Listed are 8 crystals of space group Cmmm with their mean nearest-neighbour distance, formation energy and density, each calculated with PBEsol in VASP.

```
crystal	mean nearest-neighbour distance (Å)	formation energy (eV/atom)	density (g/cm³)
AgRu3	2.696	0.5312	12.177
TiMo3	2.690	-0.0720	9.072
LaCu2Pt3	2.658	-0.6187	13.890
Ni3PdSi8	2.349	-0.3935	5.098
Co3PdSi8	2.303	-0.5199	5.332
Co2NiSi6	2.298	-0.5702	5.056
Cs3TaNb2O9	2.218	-2.4440	7.312
CrNiF4	1.970	-1.9097	4.511
```

A larger mean nearest-neighbour distance mostly goes with a higher formation energy. The tendency does not hold for LaCu2Pt3 and Co3PdSi8: the mean nearest-neighbour distance of LaCu2Pt3 is larger (2.658 Å against 2.303 Å), but its formation energy, -0.6187 eV/atom, is lower than that of Co3PdSi8, -0.5199 eV/atom. In the table, the largest mean nearest-neighbour distance belongs to AgRu3 (2.696 Å) and the smallest mean nearest-neighbour distance to CrNiF4 (1.970 Å).